# Crystals that contain oxygen: computed density, formation energy and band gap

For 6 crystals that contain oxygen, the density, formation energy and band gap were calculated with PBE using VASP, and the results are collected in the following table. Unlike the other columns, the mean atomic mass is not calculated but follows directly from the formula.

```
crystal   structure  density (g/cm³)  mean atomic mass (u)  formation energy (eV/atom)  band gap (eV)
La2YScO6         R3             5.66                  50.8                      -3.496            4.4
Ba3Zr2O7     I4/mmm             5.98                  58.9                      -3.210            3.2
Mg6ZnO7        R-3m             3.97                  23.1                      -2.526            3.3
Re3MoO12     P4/mmm             6.42                  52.9                      -1.687            0.0
CrPbO2       P4/mmm             8.35                  72.8                      -1.201            0.0
MgHg3O4        P3m1             8.56                  86.3                      -0.749            0.0
```

Where the mean atomic mass is higher, the density is mostly higher too. Against this trend, Ba3Zr2O7 has a higher mean atomic mass than Re3MoO12 (58.9 u and 52.9 u), but a density that is lower, 5.98 g/cm³ as opposed to 6.42 g/cm³. Although its atoms are heavier, Ba3Zr2O7 is the less dense of the two. The reason is that they take up more room, with a volume per atom of 16.340 Å³ against 13.679 Å³ for Re3MoO12, and density is mean atomic mass divided by volume per atom.